Calculations with PBE in CP2K supplied the work function and density of states near the Fermi level shown below for 6 films that contain cobalt. The geometries were taken from an earlier relaxation with PBEsol.

```
crystal          crystal structure                     film  work function (eV)  DOS within 0.2 eV of the Fermi level (states/eV per atom)
Co2P(001)                     Pnma                    9.8 Å                 4.7                                                      1.256
HfCoNiSi2(100)               I-4m2                    5.5 Å                 4.6                                                      0.993
Fe2Co(010)                    Fmmm                    4.0 Å                 4.3                                                      0.793
CoPtO2(11-20)                 R-3m                    7.0 Å                 4.5                                                      0.544
CoNiSi2(010)                     –  12 Å, Co at the surface                 4.1                                                      0.505
Co2CuAgSi4(010)                  –  11 Å, Ag at the surface                 3.7                                                      0.448
```

Of the crystals listed, Co2P(001) has the largest work function, at 4.7 eV, and Co2CuAgSi4(010) the smallest, at 3.7 eV. A larger work function generally goes with a higher density of states near the Fermi level in this table, with some exceptions. Compared with Fe2Co(010), CoPtO2(11-20) has the larger work function (4.5 eV against 4.3 eV) and yet the lower density of states near the Fermi level (0.544 states/eV per atom against 0.793 states/eV per atom). Among the entries, 3 crystals contain silicon. Their mean work function is 4.1 eV, while that of the others is 4.5 eV.